**Density and lattice parameter a across crystals of space group P4/nmm that contain antimony**

We ran PBEsol calculations in Quantum ESPRESSO 7.5 on 13 crystals of space group P4/nmm that contain antimony, and the table shows the resulting density and lattice parameter a. While the other values are calculated, the mean atomic mass is read off from the composition given by the formula.

```
crystal,density (g/cm³),mean atomic mass (u),a (Å)
LaAuSb2,9.5,144.85,4.42
LaAgSb2,8.0,122.58,4.38
LaPd2Sb2,8.8,119.05,4.65
LaCuSb2,7.7,111.49,4.34
YAgSb2,7.8,110.07,4.27
SrCu2Sb2,7.0,91.65,4.52
Sb2PIO,5.4,83.48,3.90
Cu2Sb,8.8,82.95,3.95
MnFeSb,8.4,77.51,3.93
MoSbN,7.7,77.24,3.41
Mn2Sb,8.2,77.21,3.87
NaMnSb,4.8,66.56,4.32
Sb2PClO,5.3,65.19,3.88
```

There is a general tendency for the lattice parameter a to be larger in crystals whose mean atomic mass is higher, with some exceptions. The tendency does not hold for Sb2PIO and NaMnSb. Although the mean atomic mass of Sb2PIO is higher (83.48 u against 66.56 u), its lattice parameter a is smaller than that of NaMnSb (3.90 Å against 4.32 Å). Taken as a group, the 4 crystals that contain lanthanum have a mean lattice parameter a of 4.45 Å, the others one of 4.01 Å. The lattice parameter a ranges from 3.41 Å for MoSbN up to 4.65 Å for LaPd2Sb2. The series LaCuSb2 4.34 Å, LaAgSb2 4.38 Å, LaAuSb2 4.42 Å replaces one element by the next heavier one in its group, and the lattice parameter a increases each time.